**Computed density, volume per atom and band gap of crystals of three elements**

Let's look at 10 crystals of three elements. We use the unnamed code with r2SCAN to calculate their density, volume per atom and band gap, and the table sums them up. The formula alone fixes the mean atomic mass, so that column needs no calculation.

```
crystal                     density (g/cm³)  volume per atom (Å³)  band gap (eV)  mean atomic mass (u)
Nb3Au2H (I-4m2)                        12.0                  15.5            0.0                   112
TlCdBr3 (cubic perovskite)              5.7                  32.6            1.5                   111
LaPd3P (I-43m)                          8.7                  18.6            0.0                    98
GaGeTe (R-3m)                           5.2                  28.7            0.6                    90
PbTiO3 (P4mm)                           7.6                  13.2            2.1                    61
KAgCl2 (R-3m)                           3.6                  25.4            3.1                    54
Ca2SeO (R-3m)                           3.8                  19.4            2.1                    44
AlGa7N8 (P3m1)                          5.8                  11.3            2.6                    39
Zr3SiO8 (P-43m)                         5.6                  10.6            4.4                    36
Mg2ZnO3 (P-3m1)                         4.8                   9.4            3.9                    27
```

If we scan the volume per atom column, TlCdBr3 comes out on top and Mg2ZnO3 ends up at the bottom. The table shows a clear tendency. Crystals whose volume per atom is larger mostly have a mean atomic mass that is higher too. GaGeTe breaks this: its volume per atom is 28.7 Å³ against 15.5 Å³ for Nb3Au2H, so it has the larger volume per atom, yet its mean atomic mass of 90 u is lower than the 112 u of Nb3Au2H. Among these crystals, 4 contain oxygen. Their volume per atom averages 13.1 Å³, compared with 22.0 Å³ for the others.